**The shear modulus, formation energy, longitudinal speed of sound and Debye temperature of crystals that contain bromine**

The table below lists the shear modulus, formation energy, longitudinal speed of sound and Debye temperature of 16 crystals that contain bromine, all calculated with PET-MAD-S 1.6 in UPET 0.3.1.

```
crystal            shear modulus (GPa)  formation energy (eV/atom)  longitudinal speed of sound (km/s)  elastic Debye temperature (K)
SrCaAsBr (P4/mmm)                 30.6                       -1.78                                 4.5                            295
Na2BrF (P4/mmm)                   16.3                       -2.21                                 4.2                            285
NaLiBr2 (P4/mmm)                  14.8                       -1.85                                 3.6                            243
NaBr (rock salt)                  13.6                       -1.90                                 3.5                            228
KSnPBr2 (P-6m2)                   14.0                       -0.82                                 3.6                            205
NaAgBr2 (P4/mmm)                  13.4                       -1.23                                 3.3                            190
InCd2SbS4Br2 (Cm)                 11.5                       -0.75                                 3.1                            176
Ag3SBr (R3)                        8.8                       -0.29                                 2.8                            140
KLi3Tl2I3Br3 (Cm)                  7.9                       -1.45                                 2.5                            135
CsSnI2Br (P4/mmm)                  8.6                       -1.29                                 2.6                            131
Rb2SI3Br3 (R3m)                    7.1                       -0.94                                 2.3                            130
K2PbBr6 (P4/mnc)                   6.3                       -1.35                                 2.3                            126
Cs4Pb4I9Br3 (Pm)                   6.2                       -1.42                                 2.1                            103
CuAgBr2 (R3m)                      3.9                       -0.45                                 2.9                             98
LiBiBr6 (R-3)                      3.6                       -0.79                                 2.0                             93
CuAg3Br4 (P-43m)                   3.5                       -0.49                                 2.8                             91
```

Of all the entries, SrCaAsBr reaches the highest Debye temperature and CuAg3Br4 the lowest Debye temperature, at 295 K and 91 K respectively. On the whole, a higher Debye temperature goes with a higher shear modulus in this table.

Compared with KSnPBr2, NaBr has the higher Debye temperature (228 K against 205 K). Even so, its shear modulus is lower: 13.6 GPa against 14.0 GPa. Averaged over the 4 crystals that contain sodium, the Debye temperature is 236 K. For the remaining crystals the mean is 144 K.